## Computed values of density, mean nearest-neighbour distance and band gap, crystals that contain calcium

This table holds the calculated density, mean nearest-neighbour distance and band gap of 14 crystals that contain calcium. The calculations were done in the unnamed code at the r2SCAN level. No calculation is involved in the mean atomic mass. It is fixed by the formula.

```
crystal,structure,density (g/cm³),mean atomic mass (u),mean nearest-neighbour distance (Å),band gap (eV)
CaLaSn,P6_3/mmc,5.272,99.2,3.3106,0.0
CaCd,CsCl type,4.553,76.2,3.3057,0.0
CaTeO4,Cmcm,4.200,38.6,1.8998,3.0
RbCaF3,cubic perovskite,3.441,36.5,2.4091,7.4
CaMg2Sb2,P-3m1,3.876,66.4,2.9316,1.2
Ca6SnBiN2,Fm-3m,4.252,59.6,2.6436,0.0
CaMg2Te3,P-3m1,4.612,78.6,3.0142,1.6
Ca4LiB3N6,Im-3m,2.649,20.3,1.7410,2.7
SrCaLiPt,Cm,4.529,82.4,2.8072,0.0
Ca2VN3,C2/c,3.430,28.9,1.9934,2.0
Sr3Ca3Nb2O8,Fmmm,5.183,43.6,2.3810,0.0
CaZnO2,P3m1,3.922,34.4,2.0402,1.8
Ca2Ge,antifluorite,2.750,50.9,3.1058,0.8
Ba2Na4SrCaBi4,C2/m,5.405,110.9,3.2306,0.5
```

The mean atomic mass and the band gap tend to move in opposite directions: where the mean atomic mass is higher, the band gap is usually smaller. An exception: CaMg2Te3 has a mean atomic mass of 78.6 u and Sr3Ca3Nb2O8 one of 43.6 u, so the mean atomic mass of CaMg2Te3 is higher. Even so, the band gap of CaMg2Te3 (1.6 eV) is larger than that of Sr3Ca3Nb2O8 (0.0 eV).